**Worked example on crystals that contain nitrogen: volume per atom, formation energy and density**

We calculated the volume per atom, formation energy and density for 8 crystals that contain nitrogen with r2SCAN+D3(BJ)-ATM+SOC in the unnamed plane-wave code. The results are given in the table. We obtained the mean atomic mass from the formula of each crystal, not from the calculations.

```
crystal  structure  volume per atom (Å³)  formation energy (eV/atom)  density (g/cm³)  mean atomic mass (u)
Hf4CN2       I-4m2                 13.45                       −1.44            13.30                 107.7
Ta2NbN3        R32                 10.74                       −1.38            12.81                  82.8
TaNb2N3        R32                 10.77                       −1.38            10.51                  68.1
Nb4CN2       I-4m2                 12.05                       −0.99             8.10                  58.8
Zr4CN2       I-4m2                 14.11                       −1.46             6.81                  57.8
Ti4CN2       I-4m2                 10.91                       −1.51             5.03                  33.1
InB5N6        P3m1                 10.69                       −0.64             3.27                  21.1
ScB5N6        P3m1                 10.59                       −0.83             2.39                  15.3
```

In this set, the formation energy ranged from −1.51 eV/atom for Ti4CN2 to −0.64 eV/atom for InB5N6. As a rule, though not without exceptions, the crystals with the larger volume per atom were those with the lower formation energy. One exception was Hf4CN2. Its volume per atom of 13.45 Å³ was larger than the 10.91 Å³ of Ti4CN2, but its formation energy of −1.44 eV/atom was higher than the −1.51 eV/atom of Ti4CN2. Along the series Ti4CN2 −1.51 eV/atom, Zr4CN2 −1.46 eV/atom, Hf4CN2 −1.44 eV/atom, where one element moved down its group, the formation energy grew steadily. We split the table into the 4 crystals that contain carbon and the others. The mean formation energy was −1.35 eV/atom for the first group and −1.06 eV/atom for the second.